The table lists the density and volume per atom of 18 crystals of two elements, calculated with PBE in the unnamed code. Mean atomic mass is fixed by the formula and is not a result of the calculations.

\begin{tabular}{lrrrr}
\hline
crystal & structure & mean atomic mass (u) & density (g/cm³) & volume per atom (Å³) \\
\hline
TlPb2 & I4/mmm & 206.26 & 10.8 & 31.7 \\
CsOs3 & Cu3Au type & 175.90 & 16.7 & 17.4 \\
Ta2Br & I4\_1/amd & 147.27 & 11.6 & 21.1 \\
WTe4 & F-43m & 138.85 & 7.0 & 33.1 \\
Re2B & Pnnm & 127.74 & 17.0 & 12.4 \\
SiSn4 & F-43m & 100.58 & 5.1 & 32.7 \\
TaN & P6\_3/mmc & 97.48 & 15.0 & 10.8 \\
Ge3I & Amm2 & 86.20 & 4.9 & 29.1 \\
Mg2W & I4/mmm & 77.48 & 6.9 & 18.6 \\
CuGe6 & Im-3m & 71.33 & 4.7 & 25.4 \\
V2Br & P6/mmm & 60.60 & 6.2 & 16.1 \\
Al3Rh2 & P6/mmm & 57.35 & 4.0 & 23.6 \\
Si2Ge & Imma & 42.93 & 3.3 & 21.4 \\
AlNi & R-3m & 42.84 & 5.6 & 12.6 \\
ZnO & zinc blende & 40.69 & 5.5 & 12.3 \\
MnO & zinc blende & 35.47 & 4.3 & 13.8 \\
Si3C2 & P-62m & 21.66 & 3.3 & 10.9 \\
Mg3Be & Cu3Au type & 20.48 & 1.8 & 18.9 \\
\hline
\end{tabular}

- Re2B has the highest density in the table, 17.0 g/cm³, and Mg3Be the lowest density, 1.8 g/cm³.
- On the whole, the density is higher where the mean atomic mass is higher.
- TlPb2 and Re2B are an exception. With 206.26 u against 127.74 u, TlPb2 has the higher mean atomic mass, yet its density of 10.8 g/cm³ is lower than the 17.0 g/cm³ of Re2B.
- More room per atom (31.7 Å³ for TlPb2, 12.4 Å³ for Re2B) explains why TlPb2 is less dense than Re2B even though its atoms are heavier on average.
- CuGe6 and AlNi are another exception: CuGe6 has the higher mean atomic mass (71.33 u against 42.84 u), but its density is lower (4.7 g/cm³ against 5.6 g/cm³).
- CuGe6 has the heavier atoms, yet it is less dense than AlNi. Each atom occupies 25.4 Å³, against 12.6 Å³ in AlNi, and that difference in volume decides the density.
- Of the crystals, 3 contain silicon. Their mean density is 3.9 g/cm³, against 8.1 g/cm³ for the others.